Here are 16 crystals that contain niobium, each with its Young's modulus, maximum zone-centre phonon frequency without LO shift and elastic constant C13. None of these numbers is measured. They come from PET-MAD-S 1.6 calculations that I ran in UPET 0.3.1. These calculations do not show which of the crystals can be made in practice. Some of them exist only on paper.

| crystal | Young's modulus (GPa) | max. phonon at Γ, no LO shift (cm⁻¹) | C13 (GPa) |
|---|---|---|---|
| TaNb2Ru9 (P4/mmm) | 231.24 | 213.35 | 215 |
| Ta3NbC4 (R-3m) | 341.13 | 621.75 | 187 |
| TiTaNbC3 (I4mm) | 418.10 | 655.43 | 75 |
| Nb5MoP3C3 (P3m1) | 283.24 | 637.50 | 182 |
| HfNbVN3 (I4mm) | 307.69 | 640.83 | 120 |
| TiNb2Si2 (P4/mbm) | 271.48 | 443.76 | 90 |
| TiTaNbAl5 (P4/mmm) | 135.69 | 318.46 | 82 |
| Nb4WSi5 (R-3m) | 150.57 | 382.47 | 132 |
| Ti3Nb2Al3 (P6_3/mcm) | 144.22 | 386.58 | 68 |
| Nb4As3C (P3m1) | 260.48 | 589.53 | 148 |
| NbAu3 (P4/mmm) | 105.31 | 189.74 | 106 |
| TiNbAlC (R3m) | 248.16 | 658.10 | 95 |
| NbMo3 (R-3m) | 214.87 | 224.98 | 124 |
| NbRu2 (I4/mmm) | 133.10 | 230.55 | 194 |
| NbMo (CsCl type) | 160.98 | 205.07 | 91 |
| NbSi3C4 (R3m) | 316.07 | 853.76 | 93 |

The maximum zone-centre phonon frequency without LO shift and the Young's modulus largely move in step: the higher the one, the higher the other, as a rule. The rule does not hold for Ti3Nb2Al3 compared with TaNb2Ru9. Its maximum zone-centre phonon frequency without LO shift is higher (386.58 cm⁻¹ versus 213.35 cm⁻¹), but its Young's modulus is lower (144.22 GPa versus 231.24 GPa). I find TiTaNbC3 and TiNbAlC close in maximum zone-centre phonon frequency without LO shift (655.43 cm⁻¹ and 658.10 cm⁻¹) but well apart in Young's modulus (418.10 GPa and 248.16 GPa).